# Calculated density of states near the Fermi level and change in volume per atom of point defects in crystals that contain tantalum

The following table gives the calculated density of states near the Fermi level and change in volume per atom for each of 10 point defects in crystals that contain tantalum. All values were obtained with PBEsol in VASP 6.6.1.

```json
[
  {"crystal": "ZrTaC2", "crystal structure": "R-3m", "defect": "P-doped, cell of 28 atoms", "DOS within 0.4 eV of the Fermi level (states/eV per atom)": 0.290, "change in volume (%)": 3.043},
  {"crystal": "Ta2WSi6", "crystal structure": "C222", "defect": "4.17% Sn", "DOS within 0.4 eV of the Fermi level (states/eV per atom)": 0.284, "change in volume (%)": 1.780},
  {"crystal": "Hf3Ti4TaSi8", "crystal structure": "Pm", "defect": "12.5% Al", "DOS within 0.4 eV of the Fermi level (states/eV per atom)": 0.393, "change in volume (%)": 1.518},
  {"crystal": "TaN", "crystal structure": "NiAs type", "defect": "O-doped, −1.5% biaxial strain in the (0001) plane, cell of 36 atoms", "DOS within 0.4 eV of the Fermi level (states/eV per atom)": 0.247, "change in volume (%)": 0.318},
  {"crystal": "ZrHfTaN3", "crystal structure": "P3m1", "defect": "8.33% O", "DOS within 0.4 eV of the Fermi level (states/eV per atom)": 0.327, "change in volume (%)": 0.160},
  {"crystal": "TaAl5CuMo", "crystal structure": "P4/mmm", "defect": "Ga-doped, cell of 32 atoms", "DOS within 0.4 eV of the Fermi level (states/eV per atom)": 0.361, "change in volume (%)": -0.109},
  {"crystal": "Ta2NbC3", "crystal structure": "P-6m2", "defect": "O-doped, cell of 36 atoms", "DOS within 0.4 eV of the Fermi level (states/eV per atom)": 0.444, "change in volume (%)": -0.259},
  {"crystal": "Ta2NbN3", "crystal structure": "P-6", "defect": "16.7% Ti", "DOS within 0.4 eV of the Fermi level (states/eV per atom)": 0.098, "change in volume (%)": -0.596},
  {"crystal": "TiTaAlC", "crystal structure": "P-3m1", "defect": "Mo-doped, cell of 32 atoms", "DOS within 0.4 eV of the Fermi level (states/eV per atom)": 0.358, "change in volume (%)": -0.683},
  {"crystal": "TiTaAl6", "crystal structure": "P4/mmm", "defect": "Si-doped, cell of 32 atoms", "DOS within 0.4 eV of the Fermi level (states/eV per atom)": 0.283, "change in volume (%)": -0.799}
]
```

In this table, the density of states near the Fermi level and the change in volume per atom show no clear relation to each other. Of the crystals in the table, O-doped Ta2NbC3 has the highest density of states near the Fermi level, at 0.444 states/eV per atom, and Ta2NbN3 with 16.7% Ti the lowest, at 0.098 states/eV per atom. The density of states near the Fermi level hardly distinguishes Ta2WSi6 with 4.17% Sn (0.284 states/eV per atom) from Si-doped TiTaAl6 (0.283 states/eV per atom). The change in volume per atom, however, does: 1.780 % for Ta2WSi6 with 4.17% Sn, -0.799 % for Si-doped TiTaAl6.